### Crystals that contain gold: maximum atomic spin moments

This page collects calculated maximum atomic spin moments for 12 crystals that contain gold. The calculations used LDA as implemented in FLEUR. All calculations start from structures relaxed with PBEsol. Mean atomic masses come directly from the formulas, not from the calculations.

| crystal | structure | mean atomic mass (u) | max. spin moment of an atom (μB) |
|---|---|---|---|
| VAuSeO | Pmm2 | 85.7 | 0.0 |
| NiAu | R-3m | 127.8 | 0.4 |
| Ni3Au | Cu3Au type | 93.3 | 0.5 |
| Fe6AuSn4 | R-3m | 91.5 | 2.0 |
| Fe3Au | Cu3Au type | 91.1 | 2.5 |
| Mn2AlAu | Pmmm | 83.5 | 2.7 |
| Mn2Au | Fmmm | 102.3 | 2.7 |
| CrAu3 | Cu3Au type | 160.7 | 3.7 |
| Mn2NiAuSb2 | R3m | 101.5 | 3.8 |
| BaMnAu2 | P4/mmm | 146.6 | 3.9 |
| TbInAu2 | Heusler | 166.9 | 5.8 |
| EuAu3 | Fm-3m | 185.7 | 6.5 |

EuAu3 has the largest maximum atomic spin moment, at 6.5 μB. VAuSeO has the smallest, at 0.0 μB. The mean atomic mass mostly follows the maximum atomic spin moment. A crystal whose maximum atomic spin moment is larger usually also has a higher mean atomic mass. Mn2AlAu goes against this tendency. Its maximum atomic spin moment is larger than that of NiAu (2.7 μB against 0.4 μB), yet its mean atomic mass is lower (83.5 u against 127.8 u).